Computed values of maximum atomic spin moment, degree of spin polarisation near the Fermi level and mean nearest-neighbour distance for crystals that contain rhodium

For this report I calculated the maximum atomic spin moment, degree of spin polarisation near the Fermi level and mean nearest-neighbour distance of 14 crystals that contain rhodium with PBEsol, using GPAW, and the results are collected in the table. The column with the mean atomic mass only depends on the formula, so it is not a calculated result.

```
crystal	mean atomic mass (u)	max. spin moment of an atom (μB)	degree of spin polarisation (%)	mean nearest-neighbour distance (Å)
RhRu (CsCl type)	102.0	0.3	11	2.623
NiRh2Sn (Heusler)	95.8	0.6	69	2.650
NiAg2Rh (P4/mmm)	94.3	0.6	51	2.671
VRh2Sn (Heusler)	93.9	1.5	53	2.701
CrRh3 (Cu3Au type)	90.2	1.6	39	2.651
Co2AgRh (P3m1)	82.2	1.8	24	2.497
FeNiPdRh (Pmmm)	81.0	3.0	8	2.585
CoRh (Cmcm)	80.9	1.8	12	2.421
NiRh (R-3m)	80.8	0.7	20	2.565
Co2RhRu (P3m1)	80.5	1.7	7	2.483
Co2NiRh (Pmm2)	69.9	1.8	34	2.486
AlFe2Rh (P4/mmm)	60.4	2.1	42	2.555
Al3Co2Rh (P4/mmm)	50.3	0.1	16	2.482
RhMoS2O2 (Cmmm)	49.2	0.7	21	2.122
```

When I compared the mean atomic mass with the mean nearest-neighbour distance, a higher mean atomic mass was most of the time linked to a larger mean nearest-neighbour distance. For CoRh and AlFe2Rh, the relation is reversed. The mean atomic mass of CoRh is higher (80.9 u against 60.4 u), but its mean nearest-neighbour distance is smaller (2.421 Å against 2.555 Å). At the top of the range for mean nearest-neighbour distance is VRh2Sn with 2.701 Å, and at the bottom is RhMoS2O2 with 2.122 Å.